Computed mean nearest-neighbour distance, density of states near the Fermi level and formation energy for crystals of three elements

For 9 crystals of three elements, the table gives the mean nearest-neighbour distance, density of states near the Fermi level and formation energy obtained from PBEsol calculations in VASP 6.6.1. Unlike the other columns, the mean atomic mass comes from the formula rather than from the calculations.

```json
[
  {"crystal": "Hf2Al3Au3 (Amm2)", "mean nearest-neighbour distance (Å)": 2.769, "DOS within 0.2 eV of the Fermi level (states/eV per atom)": 0.5, "formation energy (eV/atom)": -0.47, "mean atomic mass (u)": 128.6},
  {"crystal": "AlIn3Sb4 (Pmmm)", "mean nearest-neighbour distance (Å)": 3.047, "DOS within 0.2 eV of the Fermi level (states/eV per atom)": 0.5, "formation energy (eV/atom)": 0.08, "mean atomic mass (u)": 107.3},
  {"crystal": "Al3Ni2Au3 (P4mm)", "mean nearest-neighbour distance (Å)": 2.560, "DOS within 0.2 eV of the Fermi level (states/eV per atom)": 0.4, "formation energy (eV/atom)": -0.34, "mean atomic mass (u)": 98.7},
  {"crystal": "MgSn2As2 (R-3m)", "mean nearest-neighbour distance (Å)": 2.771, "DOS within 0.2 eV of the Fermi level (states/eV per atom)": 0.3, "formation energy (eV/atom)": -0.25, "mean atomic mass (u)": 82.3},
  {"crystal": "Zr2InN (P6_3/mmc)", "mean nearest-neighbour distance (Å)": 2.466, "DOS within 0.2 eV of the Fermi level (states/eV per atom)": 0.4, "formation energy (eV/atom)": -1.24, "mean atomic mass (u)": 77.8},
  {"crystal": "HfWO4 (I-4m2)", "mean nearest-neighbour distance (Å)": 2.010, "DOS within 0.2 eV of the Fermi level (states/eV per atom)": 0.4, "formation energy (eV/atom)": -2.59, "mean atomic mass (u)": 71.1},
  {"crystal": "CoPdSi (P6_3/mmc)", "mean nearest-neighbour distance (Å)": 2.405, "DOS within 0.2 eV of the Fermi level (states/eV per atom)": 0.6, "formation energy (eV/atom)": -0.49, "mean atomic mass (u)": 64.5},
  {"crystal": "Nb2CS (P6_3/mmc)", "mean nearest-neighbour distance (Å)": 2.290, "DOS within 0.2 eV of the Fermi level (states/eV per atom)": 0.4, "formation energy (eV/atom)": -0.94, "mean atomic mass (u)": 57.5},
  {"crystal": "Ti2SnC (P6_3/mmc)", "mean nearest-neighbour distance (Å)": 2.325, "DOS within 0.2 eV of the Fermi level (states/eV per atom)": 0.5, "formation energy (eV/atom)": -0.82, "mean atomic mass (u)": 56.6}
]
```

Crystals with a higher formation energy mostly have a larger mean nearest-neighbour distance as well. Compare Ti2SnC and Zr2InN. Although the formation energy of Ti2SnC is higher (-0.82 eV/atom against -1.24 eV/atom), its mean nearest-neighbour distance (2.325 Å) is smaller than the 2.466 Å of Zr2InN.

The 3 crystals that contain aluminium have a mean formation energy of -0.24 eV/atom, the others one of -1.05 eV/atom. Among these crystals, AlIn3Sb4 has the highest formation energy, at 0.08 eV/atom, while HfWO4 has the lowest, at -2.59 eV/atom.